The table lists the mean nearest-neighbour distance and minimum optical phonon frequency of 7 crystals of space group Pmm2. All values were calculated with PBE in CP2K.

```
crystal   mean nearest-neighbour distance (Å)  min. optical phonon at Γ (cm⁻¹)
AlInSbN                                2.2118                               78
TiAgIrMo                               2.7731                               78
CsAlTeS                                2.6797                               35
HgPbTeSe                               2.8521                               14
AlGaSbAs                               2.5661                               65
PbSnS2                                 2.8690                              -78
BaPbAsI                                3.0623                              -25
```

BaPbAsI shows the largest mean nearest-neighbour distance in the table, with 3.0623 Å. AlInSbN lies at the other end, with 2.2118 Å. The data show a tendency for the mean nearest-neighbour distance and the minimum optical phonon frequency to move in opposite directions. A crystal with a larger mean nearest-neighbour distance mostly has a lower minimum optical phonon frequency. TiAgIrMo runs against this tendency when compared with AlGaSbAs. Its mean nearest-neighbour distance is larger, with 2.7731 Å as opposed to 2.5661 Å. Its minimum optical phonon frequency, however, is higher, with 78 cm⁻¹ as opposed to 65 cm⁻¹. Negative entries in the phonon table stand for imaginary frequencies. An imaginary frequency means that the structure is unstable in the form given. Calculations of this kind do not show whether all of these crystals can be made. Some of them exist only on paper.